Table of longitudinal speed of sound and volume per atom for crystals of space group Pmmn

For 11 crystals of space group Pmmn, I computed the longitudinal speed of sound and volume per atom with the unnamed code at the r2SCAN level, and the results are collected in the following table.

| crystal | longitudinal speed of sound (km/s) | volume per atom (Å³) |
|---|---|---|
| InBi | 2.74 | 29.9 |
| Gd4BiSbO4 | 3.83 | 20.5 |
| CuIr | 4.70 | 13.2 |
| VPdPt | 5.22 | 14.3 |
| V2O5 | 5.76 | 12.7 |
| Ta2O5 | 6.30 | 13.8 |
| HfVN2 | 6.88 | 10.1 |
| HfTiN2 | 6.96 | 10.7 |
| MgCo2O4 | 6.97 | 9.5 |
| Nb2O5 | 7.22 | 14.0 |
| ScZrN2 | 9.04 | 11.7 |

As a tendency, the volume per atom and the longitudinal speed of sound run in opposite directions: the crystals whose volume per atom is larger mostly have a longitudinal speed of sound that is lower. Nb2O5 does not fit this tendency: its volume per atom is larger than that of V2O5 (14.0 Å³ against 12.7 Å³), yet its longitudinal speed of sound is higher (7.22 km/s against 5.76 km/s). Another case I found runs against the trend as well. For ScZrN2 the volume per atom is 11.7 Å³ and for HfVN2 it is 10.1 Å³, so ScZrN2 has the larger volume per atom. Even so, the longitudinal speed of sound of ScZrN2, 9.04 km/s, is higher than that of HfVN2, 6.88 km/s.